Below are calculated density, shear modulus and volume per atom for 18 crystals of space group P3m1. Method: LDA, program: GPAW. No calculation is behind the mean atomic mass. It is read off the formula.

| crystal | density (g/cm³) | mean atomic mass (u) | shear modulus (GPa) | volume per atom (Å³) |
|---|---|---|---|---|
| Cd2TeSe | 6.026 | 107.8 | 15.41 | 29.7 |
| Zn2CdTe3 | 6.062 | 104.3 | 21.90 | 28.6 |
| ZnHgSeS | 6.843 | 94.3 | 21.34 | 22.9 |
| AlGa2Sb3 | 5.283 | 88.6 | 32.48 | 27.9 |
| Zn3Te2Se | 5.885 | 88.4 | 27.89 | 24.9 |
| ZrPI | 5.426 | 83.0 | 25.54 | 25.4 |
| In3AsP2 | 5.240 | 80.2 | 32.49 | 25.4 |
| Zn2CdSe3 | 5.721 | 80.0 | 24.75 | 23.2 |
| AlGaSbAs | 4.873 | 73.3 | 35.91 | 25.0 |
| AlGaInAs3 | 5.050 | 72.7 | 36.98 | 23.9 |
| AlGa2As3 | 4.846 | 65.2 | 43.34 | 22.3 |
| ScAlSe3 | 4.417 | 61.8 | 20.62 | 23.2 |
| AlGaBAs3 | 4.765 | 55.4 | 51.97 | 19.3 |
| SrAlGeH | 4.291 | 47.1 | 44.58 | 18.2 |
| Al2InP3 | 3.367 | 43.6 | 42.03 | 21.5 |
| Si5Sn | 3.297 | 43.2 | 45.66 | 21.8 |
| InBPN | 5.315 | 42.7 | 81.89 | 13.3 |
| Al2PN | 2.803 | 24.7 | 58.26 | 14.7 |

Crystals with a higher mean atomic mass mostly have a lower shear modulus, though not in every case. This does not hold for AlGa2Sb3 and ScAlSe3, though: the mean atomic mass of AlGa2Sb3 is higher (88.6 u compared with 61.8 u), yet its shear modulus is higher than that of ScAlSe3 (32.48 GPa compared with 20.62 GPa). 5 of the crystals contain selenium. Their shear modulus averages 22.00 GPa, while the others come to 42.54 GPa.

With LDA, volumes typically come out slightly too small, and densities slightly too large as a result.